Lattice parameter a, minimum direct gap and density of crystals of space group P3m1

The table below lists the lattice parameter a, minimum direct gap and density of 8 crystals of space group P3m1, all calculated with PW91 in GPAW.

```
crystal,a (Å),minimum direct gap (eV),density (g/cm³)
ZnCd3Se4,4.2818,0.54,5.33
ZnCd2SeS2,4.1175,0.59,4.79
Al2GaInP4,3.9640,1.06,3.38
ZnSn2SeS2,3.8734,1.70,3.94
LaLuO3,3.7800,4.35,8.08
Y2AlInN4,3.6186,1.11,4.95
YScO3,3.5304,3.96,4.85
Sc2AlInN4,3.4602,1.68,4.32
```

At the upper end of the range of minimum direct gap lies LaLuO3 with 4.35 eV, and at the lower end ZnCd3Se4 with 0.54 eV. There is a general tendency for the lattice parameter a to be smaller where the minimum direct gap is larger. This does not hold for LaLuO3 compared with Sc2AlInN4. With a larger minimum direct gap, 4.35 eV versus 1.68 eV, LaLuO3 nonetheless has a larger lattice parameter a, 3.7800 Å versus 3.4602 Å. The tendency is also broken by ZnSn2SeS2 and Y2AlInN4, since ZnSn2SeS2, despite its larger minimum direct gap (1.70 eV, compared with 1.11 eV for Y2AlInN4), has a lattice parameter a of 3.8734 Å, which is larger than the 3.6186 Å of Y2AlInN4. The 3 crystals that contain selenium have a mean minimum direct gap of 0.94 eV, compared with 2.43 eV for the rest.